Calculated values only: minimum direct gap and mean nearest-neighbour distance of 15 crystals that contain bismuth, obtained with Quantum ESPRESSO 7.5 at the PBE level.

```
crystal,structure,minimum direct gap (eV),mean nearest-neighbour distance (Å)
CuBiSeO,P4/nmm,0.29,2.4370
GaBiO3,C2/m,1.83,2.0485
NaBiO2,P2_1/m,1.78,2.2157
Bi4PClO4,C2/m,0.46,2.4034
NaBiP2Se6,P2_1,1.83,2.3603
NaBiO2,P4mm,1.49,2.2549
CuBiBr4,Cmmm,0.71,2.7509
Ba2TaBiSe6,Fm-3m,0.65,2.8305
ZrCoBi,half-Heusler,1.69,2.6927
Zr2Co2BiSb,R3m,1.02,2.6279
Sc2AlBiO6,R32,1.72,1.9662
NbBiO4,I-4m2,1.98,2.0517
LiBiF6,R-3,2.70,2.0396
NaBiO3,R-3,1.25,2.1815
Sr4NbBiO8,C2/m,1.20,2.1896
```

In general, the minimum direct gap falls as the mean nearest-neighbour distance rises, with a few departures. Compare NaBiP2Se6 with NaBiO3. The mean nearest-neighbour distance of NaBiP2Se6 is 2.3603 Å, that of NaBiO3 2.1815 Å, and yet the minimum direct gap of NaBiP2Se6 (1.83 eV) is larger than that of NaBiO3 (1.25 eV). Whether each crystal can actually be made is not settled by these calculations. Some are only on paper.